This table collects calculated effective electron mass, minimum direct gap and effective hole mass for 8 crystals of two elements. The calculations were carried out in Quantum ESPRESSO 7.5 with rSCAN. Before these calculations, the structures were relaxed using a different method, PBEsol. The column for mean atomic mass follows from the formula alone and did not need any calculation.

| crystal | structure | mean atomic mass (u) | electron mass (mₑ) | minimum direct gap (eV) | hole mass (mₑ) |
|---|---|---|---|---|---|
| CdS | wurtzite | 72.23 | 0.1 | 1.495 | 0.39 |
| AgCl | rock salt | 71.66 | 0.3 | 3.688 | 0.66 |
| KI | CsCl type | 83.00 | 0.3 | 4.421 | 0.84 |
| AlN | wurtzite | 20.49 | 0.3 | 4.667 | 0.66 |
| CaBr2 | rutile | 66.63 | 0.7 | 4.977 | 1.60 |
| SiC | zinc blende | 20.05 | 0.3 | 5.075 | 0.47 |
| Y2O3 | P-3m1 | 45.16 | 0.8 | 5.252 | 0.93 |
| BN | wurtzite | 12.41 | 0.4 | 8.939 | 0.65 |

Looking at the effective hole mass, the two ends of the range are CaBr2 at 1.60 mₑ and CdS at 0.39 mₑ. The data suggest that the effective electron mass tends to increase with the effective hole mass, even if not every crystal follows this. KI and BN are a case where the tendency fails, since KI has the larger effective hole mass (0.84 mₑ compared with 0.65 mₑ) but an effective electron mass that is smaller (0.3 mₑ compared with 0.4 mₑ).